The effective hole mass, Young's modulus and bulk modulus of crystals of space group Pm

For this report I calculated the effective hole mass, Young's modulus and bulk modulus of 17 crystals of space group Pm with PBE, using VASP 6.6.1, and the results are collected in the table.

```
crystal,hole mass (mₑ),Young's modulus (GPa),bulk modulus (GPa)
SiGeSn2O8,1.6,268.51,199.2
SrPbS2O6,1.6,60.67,51.4
Al4AsP3,0.2,103.31,70.2
Zn2Cd2SeS3,0.3,56.50,56.0
MgZn2CdO4,0.5,93.15,113.8
BeCd2HgSe4,0.2,50.00,48.6
Si2GeSnO8,1.5,336.54,224.8
Al2GaSb2As,0.3,79.34,52.3
Ga4TeSeS2,0.8,39.51,32.4
ZnAl6SiN8,1.2,294.56,192.2
Mg2ZnCdS4,0.6,56.08,57.8
Si5Ge3,0.2,139.14,78.2
BeCd2HgS4,0.3,58.69,58.2
TaSbO5,2.1,172.94,177.3
AlGaIn2N4,0.3,185.44,144.5
Mg2ZnCdO4,0.8,99.21,110.4
GaAl3N4,0.7,290.23,189.0
```

The bulk modulus ranges from 32.4 GPa for Ga4TeSeS2 to 224.8 GPa for Si2GeSnO8. There is a rough trend in the table. The crystals with a higher bulk modulus usually also have a higher Young's modulus. For Mg2ZnCdS4 and SrPbS2O6, the relation is reversed. The bulk modulus of Mg2ZnCdS4 is higher (57.8 GPa against 51.4 GPa), but its Young's modulus is lower (56.08 GPa against 60.67 GPa). Averaged over the 4 crystals that contain silicon, the bulk modulus is 173.6 GPa. For the remaining crystals the average is 89.4 GPa.